## Memo on bulk modulus, minimum optical phonon frequency, Young's modulus and minimum direct gap of crystals that contain tin

I ran PBE calculations in the unnamed code for 8 crystals that contain tin and collected their bulk modulus, minimum optical phonon frequency, Young's modulus and minimum direct gap in the table below.

```
crystal            bulk modulus (GPa)  min. optical phonon at Γ (cm⁻¹)  Young's modulus (GPa)  minimum direct gap (eV)
Si4Ge5Sn (I-4m2)                66.69                             53.0                  117.4                    0.282
TiSi2SnO8 (Cmmm)               228.99                            137.7                  333.5                    1.835
Ge3Sn3N8 (P-6)                 101.44                            -74.3                  132.9                    0.552
ZnCdSnO4 (Pmma)                129.74                             46.6                  128.1                    0.537
Zr2Sn3O10 (Cmmm)               180.59                             66.1                  225.2                    2.237
SiGeSn2O8 (Cmm2)               194.03                            137.5                  277.6                    1.192
Si4SnC5 (I-4m2)                191.78                            139.0                  363.1                    1.232
Ce2SiSnO8 (I-4m2)              138.97                             82.2                  110.1                    1.398
```

I see a tendency for the bulk modulus to follow the minimum direct gap: where the minimum direct gap is larger, the bulk modulus is mostly higher too. An example against the trend: Zr2Sn3O10 has a larger minimum direct gap than SiGeSn2O8, 2.237 eV compared with 1.192 eV, and still a lower bulk modulus, 180.59 GPa compared with 194.03 GPa. I split the table into the 3 crystals that contain germanium and the remainder. The mean minimum direct gap is 0.675 eV in the first group and 1.448 eV in the second. Of all entries, Zr2Sn3O10 shows the largest minimum direct gap (2.237 eV), while Si4Ge5Sn shows the smallest minimum direct gap (0.282 eV).

Negative entries in the phonon table are imaginary frequencies, not real negative ones. I read each of them as a sign that the structure is unstable in this form.